### Density of states near the Fermi level and work function for a set of films with (0001) faces

All values in the table below are results of calculations with PBEsol in GPAW 26.7.0. They give the density of states near the Fermi level and work function of 8 films with (0001) faces. The geometries on which these values rest were obtained by relaxation with PBE.

| crystal | crystal structure | film | DOS within 0.2 eV of the Fermi level (states/eV per atom) | work function (eV) |
|---|---|---|---|---|
| LiZn3(0001) | P6_3/mmc | 8.7 Å | 0.317 | 4.183 |
| CoCu2(0001) | P-3m1 | 6.3 Å | 1.129 | 4.990 |
| TaSi2(0001) | P6_222 | 11.0 Å | 0.735 | 4.273 |
| Zn(0001) | hcp | 12.4 Å | 0.226 | 4.236 |
| Ti(0001) | – | 14 Å, Ti at the surface | 1.513 | 4.466 |
| VSi2(0001) | P6_222 | 10.6 Å | 0.909 | 4.221 |
| Ga3Ni2(0001) | P-3m1 | 14.8 Å | 0.279 | 4.527 |
| Ti2O3(0001) | R-3c | 9.3 Å | 1.044 | 3.168 |

The density of states near the Fermi level ranges from 0.226 states/eV per atom for Zn(0001) to 1.513 states/eV per atom for Ti(0001). Within this table, the work function and the density of states near the Fermi level show no clear relation. A similar work function does not imply a similar density of states near the Fermi level. For Ti(0001) and Ga3Ni2(0001) the work function is 4.466 eV and 4.527 eV, while the density of states near the Fermi level is 1.513 states/eV per atom and 0.279 states/eV per atom.